The elastic constant C12, elastic constant C44 and mean nearest-neighbour distance of 10 crystals of three elements, calculated at the PBE level with the unnamed plane-wave code, are listed in the table. Mean atomic masses were obtained from the formulae rather than from the calculations.

| crystal | structure | mean atomic mass (u) | C12 (GPa) | C44 (GPa) | mean nearest-neighbour distance (Å) |
|---|---|---|---|---|---|
| AlInPt5 | P4/mmm | 159.60 | 163 | 63.6 | 2.6154 |
| Si2SnPb5 | P3m1 | 151.36 | 22 | 11.2 | 2.7555 |
| W2SiC | P4/mmm | 101.94 | 276 | 36.7 | 2.3571 |
| Cd2SnSe3 | P-3m1 | 96.74 | 40 | 27.1 | 2.9037 |
| InBSb2 | R3m | 92.29 | 33 | 23.3 | 2.4524 |
| CdCo6Ge6 | P6/mmm | 69.37 | 97 | 35.9 | 2.4550 |
| RuMoN2 | R-3m | 56.26 | 316 | 102.0 | 2.1507 |
| CsTe2O6 | R-3m | 53.79 | 52 | 62.0 | 2.1107 |
| GaInO3 | R3m | 46.51 | 141 | 79.3 | 2.0142 |
| MgGa2P2 | R-3m | 45.14 | 38 | 32.9 | 2.4957 |

In most cases, the elastic constant C12 is higher where the elastic constant C44 is higher. This tendency is not followed by GaInO3 and W2SiC. Although the elastic constant C44 of GaInO3 is higher (79.3 GPa against 36.7 GPa), its elastic constant C12 of 141 GPa is lower than the 276 GPa of W2SiC. The highest elastic constant C12 is found for RuMoN2 (316 GPa), the lowest for Si2SnPb5 (22 GPa).